# Calculated density, volume per atom and maximum zone-centre phonon frequency without LO shift for crystals that contain thorium

For 9 crystals that contain thorium, density, volume per atom and maximum zone-centre phonon frequency without LO shift were calculated with SevenNet-l3i5, using SevenNet. The table gives the results.

<table>
<tr><th>crystal</th><th>structure</th><th>density (g/cm³)</th><th>volume per atom (Å³)</th><th>max. phonon at Γ, no LO shift (cm⁻¹)</th></tr>
<tr><td>Th3Pb2</td><td>P4/mbm</td><td>11.5</td><td>32.13</td><td>122.3</td></tr>
<tr><td>Th2Tl</td><td>I4/mcm</td><td>11.8</td><td>31.34</td><td>136.3</td></tr>
<tr><td>ThSbSe</td><td>P4/nmm</td><td>8.9</td><td>26.99</td><td>142.9</td></tr>
<tr><td>ThAsSe</td><td>P4/nmm</td><td>8.7</td><td>24.50</td><td>176.9</td></tr>
<tr><td>ThFeSe3</td><td>Cmcm</td><td>8.5</td><td>20.53</td><td>216.7</td></tr>
<tr><td>ThN</td><td>rock salt</td><td>11.8</td><td>17.33</td><td>246.7</td></tr>
<tr><td>ThTc2Si2</td><td>I4/mmm</td><td>9.0</td><td>17.94</td><td>339.4</td></tr>
<tr><td>ThOs2B2</td><td>Fddd</td><td>13.7</td><td>15.32</td><td>800.5</td></tr>
<tr><td>ThB12</td><td>Fm-3m</td><td>5.5</td><td>8.44</td><td>902.7</td></tr>
</table>

The maximum zone-centre phonon frequency without LO shift ranges from 122.3 cm⁻¹ for Th3Pb2 to 902.7 cm⁻¹ for ThB12. The table shows a tendency: a larger volume per atom goes mostly with a lower maximum zone-centre phonon frequency without LO shift. Against the trend, ThTc2Si2 has a larger volume per atom than ThN, 17.94 Å³ against 17.33 Å³, and a maximum zone-centre phonon frequency without LO shift that is higher, 339.4 cm⁻¹ against 246.7 cm⁻¹.